Crystals of two elements and their computed density and volume per atom

For 14 crystals of two elements I ran PBE calculations in VASP 6.6.1. The table shows the resulting density and volume per atom. I didn't compute the mean atomic mass. It is simply worked out from the formula.

| crystal | density (g/cm³) | mean atomic mass (u) | volume per atom (Å³) |
|---|---|---|---|
| AuW (P4/mmm) | 19.0 | 190 | 16.6 |
| Ag2Sb3 (P-3m1) | 7.5 | 116 | 25.7 |
| Ge3I (Amm2) | 5.0 | 86 | 28.4 |
| SbS (CsCl type) | 6.1 | 77 | 21.0 |
| YGe6 (Fm-3m) | 5.8 | 75 | 21.4 |
| SnH (P2/m) | 5.3 | 60 | 18.6 |
| Ca2Sc (cubic Laves) | 1.9 | 42 | 36.3 |
| Si2Cl (P3m1) | 1.7 | 31 | 29.5 |
| Si4O (Pmmm) | 2.3 | 26 | 18.2 |
| Si2F (P6/mmm) | 3.0 | 25 | 13.9 |
| LiCl (P6_3mc) | 1.7 | 21 | 20.8 |
| Na4N (Im-3m) | 1.6 | 21 | 22.1 |
| Al2O5 (C2/m) | 2.5 | 19 | 12.5 |
| Be4C (I422) | 2.1 | 10 | 7.5 |

Crystals with a higher density mostly have a higher mean atomic mass as well, though not in every case. It doesn't hold for every pair. For Al2O5 I get a density of 2.5 g/cm³ and a mean atomic mass of 19 u, for Si2Cl a density of 1.7 g/cm³ and a mean atomic mass of 31 u, so Al2O5 has the higher density but its mean atomic mass is lower. I would explain the lower density of Si2Cl by the space its atoms need. The volume per atom is 29.5 Å³, compared with 12.5 Å³ in Al2O5, which outweighs the heavier atoms. Because PBE usually overestimates volumes slightly, the densities here are likely a little low.